For 19 crystals of three elements, we calculated the density and volume per atom with MS-B86bl, using VASP. The results are collected in the table below. The column for the mean atomic mass is derived from the formula rather than from the calculations.

| crystal | mean atomic mass (u) | density (g/cm³) | volume per atom (Å³) |
|---|---|---|---|
| CdCN2 (R-3m) | 38.11 | 4.587 | 13.795 |
| SrHfO3 (I4/mcm) | 62.82 | 7.520 | 13.871 |
| Ga4AsN3 (P-43m) | 49.48 | 5.832 | 14.089 |
| TiTaSi2 (Pmc2_1) | 71.25 | 7.913 | 14.952 |
| CoPd3Si8 (Pm-3m) | 50.24 | 5.579 | 14.952 |
| MgCd2O3 (P3m1) | 49.52 | 5.369 | 15.316 |
| Pd3PtSi8 (Pm-3m) | 61.59 | 6.396 | 15.988 |
| SrCaO2 (P4/mmm) | 39.92 | 4.087 | 16.223 |
| La3YN4 (Pm-3m) | 70.21 | 6.571 | 17.741 |
| Cu3AsS4 (P-43m) | 49.23 | 4.410 | 18.536 |
| Ga4As3N (P-43m) | 64.71 | 5.420 | 19.825 |
| BaSrO2 (P4/mmm) | 64.24 | 5.363 | 19.889 |
| LiNbS3 (R3c) | 39.21 | 3.257 | 19.989 |
| ZrSiS4 (I4_1/amd) | 41.26 | 3.172 | 21.595 |
| GePbP2 (I-42d) | 85.44 | 5.880 | 24.132 |
| AlInSe2 (Pmmn) | 74.94 | 4.902 | 25.382 |
| Hg3PbS4 (P-43m) | 117.15 | 6.741 | 28.860 |
| HgPbS2 (P-4m2) | 117.98 | 6.254 | 31.326 |
| HgPb3S4 (P-43m) | 118.80 | 5.808 | 33.969 |

Of all entries, TiTaSi2 shows the highest density and ZrSiS4 the lowest, at 7.913 g/cm³ and 3.172 g/cm³ respectively. The mean atomic mass and the density broadly rise together: a higher mean atomic mass usually goes with a higher density. HgPb3S4 runs against this trend. Its mean atomic mass is higher than that of SrHfO3 (118.80 u against 62.82 u), yet its density is lower (5.808 g/cm³ against 7.520 g/cm³). That HgPb3S4 is less dense than SrHfO3 with heavier atoms is a consequence of the room its atoms take up. With volumes per atom of 33.969 Å³ and 13.871 Å³, respectively, the ratio of mass to volume per atom, which is the density, comes out lower for HgPb3S4.